Calculated surface energy and work function of films with (001) faces that contain nitrogen

For 14 films with (001) faces that contain nitrogen, the surface energy and work function come from calculations with PBE in VASP. The table collects them.

| crystal | crystal structure | film | surface energy (J/m²) | work function (eV) |
|---|---|---|---|---|
| Sc2AlN3(001) | Immm | 4.6 Å | 2.91 | 3.235 |
| HfTi2CN2(001) | Immm | 13.9 Å | 2.57 | 3.208 |
| ZrTi2N3(001) | Immm | 18.6 Å | 2.72 | 3.350 |
| ZrHfN2(001) | Pmmn | 16.5 Å | 2.02 | 3.432 |
| Ca2InN(001) | Cmcm | 7.5 Å | 0.59 | 3.122 |
| Sc5PN4(001) | I4/m | 9.5 Å | 0.60 | 4.034 |
| ScHf4N5(001) | I4/m | 9.0 Å | 1.48 | 2.070 |
| ScN(001) | rock salt | 13.6 Å | 1.17 | 3.561 |
| HfN(001) | rock salt | 11.4 Å | 1.44 | 2.284 |
| Ti2NbN3(001) | Immm | 18.3 Å | 2.42 | 3.414 |
| Zr2TiN3(001) | I4/mmm | 13.5 Å | 1.07 | 2.199 |
| TiN(001) | rock salt | 12.7 Å | 1.21 | 2.919 |
| Zr2HfN3(001) | I4/mmm | 6.9 Å | 1.42 | 2.119 |
| Nb5CN4(001) | I4/m | 8.8 Å | 1.18 | 3.331 |

In this table, the surface energy and the work function show no clear relation. Ca2InN(001) and Sc5PN4(001) are close in surface energy, at 0.59 J/m² and 0.60 J/m². In work function they are far apart, at 3.122 eV and 4.034 eV. The surface energy ranges from 0.59 J/m² for Ca2InN(001) to 2.91 J/m² for Sc2AlN3(001).